Minimum direct gap, volume per atom and density calculated for crystals that contain oxygen

For 7 crystals that contain oxygen, we calculated the minimum direct gap, volume per atom and density with vdW-DF2, using VASP. The results are collected in the table below. The mean atomic mass is given for reference and follows from the formula, not from the calculations.

| crystal | structure | mean atomic mass (u) | minimum direct gap (eV) | volume per atom (Å³) | density (g/cm³) |
|---|---|---|---|---|---|
| LiAlO2 | R3m | 16.48 | 2.0 | 10.6 | 2.59 |
| Al2O3 | C2/m | 20.39 | 4.7 | 9.9 | 3.41 |
| NaNbO3 | R-3 | 32.78 | 3.9 | 13.5 | 4.03 |
| Sr2ScNbO6 | Fm-3m | 40.91 | 2.7 | 14.1 | 4.83 |
| Sr2LaNbO6 | Fm-3m | 50.30 | 3.1 | 16.9 | 4.95 |
| Rb2Li2Br2O | I4/mmm | 51.52 | 1.8 | 25.7 | 3.32 |
| Rb2K2Br2O | I4/mmm | 60.71 | 0.5 | 34.8 | 2.90 |

Among these crystals, Rb2K2Br2O has the largest volume per atom, 34.8 Å³, and Al2O3 the smallest, 9.9 Å³. The mean atomic mass and the volume per atom broadly rise together: a higher mean atomic mass usually goes with a larger volume per atom. An example that departs from the trend is Al2O3. Its mean atomic mass of 20.39 u lies above the 16.48 u of LiAlO2, yet its volume per atom is smaller: 9.9 Å³ against 10.6 Å³.